### Computed formation energy, elastic constant C12, electronic permittivity and effective electron mass across crystals that contain oxygen

Calculated with PBEsol in VASP 6.6.1, the formation energy, elastic constant C12, electronic permittivity and effective electron mass of 14 crystals that contain oxygen are collected in the table below.

| crystal | formation energy (eV/atom) | C12 (GPa) | electronic relative permittivity | electron mass (mₑ) |
|---|---|---|---|---|
| GaBiTeO6 (P312) | −1.468 | 126 | 5.17 | 0.505 |
| GaAsO3 (R3m) | −1.537 | 125 | 4.20 | 0.360 |
| Mg2HfSnO6 (R3) | −2.725 | 122 | 4.03 | 0.397 |
| Sc3Zn2GaO8 (R-3m) | −2.698 | 119 | 4.51 | 0.321 |
| Mg4SiPbO8 (F-43m) | −2.395 | 114 | 3.95 | 0.240 |
| NaSbO3 (P4/mbm) | −1.629 | 110 | 4.48 | 0.360 |
| MgTiO3 (cubic perovskite) | −2.630 | 108 | 6.40 | 0.311 |
| RbLaSn2O6 (P4/mmm) | −2.221 | 82 | 4.79 | 0.199 |
| MgAg2C2O6 (R-3) | −1.362 | 78 | 3.73 | 0.593 |
| HfGe2SnO8 (I-4m2) | −2.182 | 73 | 4.42 | 0.295 |
| LiScO2 (P4_12_12) | −2.924 | 68 | 3.47 | 0.607 |
| Sr6HfO8 (Fm-3m) | −3.037 | 52 | 3.66 | 0.458 |
| K3NaTe2O8 (P-3m1) | −1.430 | 21 | 2.79 | 0.534 |
| Na2O (antifluorite) | −1.239 | 19 | 3.24 | 0.315 |

The electronic permittivity and the elastic constant C12 mostly rise together across the table. The tendency fails for MgTiO3 and GaAsO3. Although MgTiO3 has the higher electronic permittivity, 6.40 against 4.20, its elastic constant C12 of 108 GPa is lower than the 125 GPa of GaAsO3. RbLaSn2O6 and Mg2HfSnO6 form a further exception. The electronic permittivity of RbLaSn2O6, 4.79, is higher than the 4.03 of Mg2HfSnO6, but its elastic constant C12, 82 GPa, is lower than the 122 GPa of Mg2HfSnO6. The highest elastic constant C12 in the table belongs to GaBiTeO6, at 126 GPa, and the lowest to Na2O, at 19 GPa.